The table below lists the density and band gap of 11 crystals that contain sulfur, all calculated with LDA in GPAW 26.7.0. Volumes calculated with LDA are usually a little smaller than measured, so the densities are a little too high.

| crystal | structure | density (g/cm³) | band gap (eV) |
|---|---|---|---|
| Hf4Si3GeS4 | I-42m | 8.62 | 0.00 |
| Hf3Se2S4 | C2/m | 7.01 | 0.37 |
| Cd3HgTe3S | R3m | 6.52 | 0.19 |
| GaInSeS | P3m1 | 5.13 | 0.49 |
| Cu8SeS7 | P3m1 | 5.04 | 0.00 |
| ZnSiCS | P3m1 | 4.24 | 1.29 |
| KNbS3 | Amm2 | 3.44 | 0.00 |
| Na2SO4 | Fddd | 2.84 | 5.25 |
| AlPS4 | P-42c | 2.32 | 2.19 |
| AlPS4 | P222 | 2.24 | 2.39 |
| MgS | zinc blende | 2.14 | 3.37 |

As a general trend, a crystal with a larger band gap tends to have a lower density. One case running against this is Hf3Se2S4, whose band gap (0.37 eV) exceeds that of Cu8SeS7 (0.00 eV) while its density (7.01 g/cm³) is higher than that of Cu8SeS7 (5.04 g/cm³). Another counter-example is given by GaInSeS and KNbS3. Although GaInSeS has a larger band gap (0.49 eV, against 0.00 eV for KNbS3), its density of 5.13 g/cm³ is higher than the 3.44 g/cm³ found for KNbS3. For the density, the extremes are Hf4Si3GeS4 (8.62 g/cm³) and MgS (2.14 g/cm³), the former being the highest and the latter the lowest.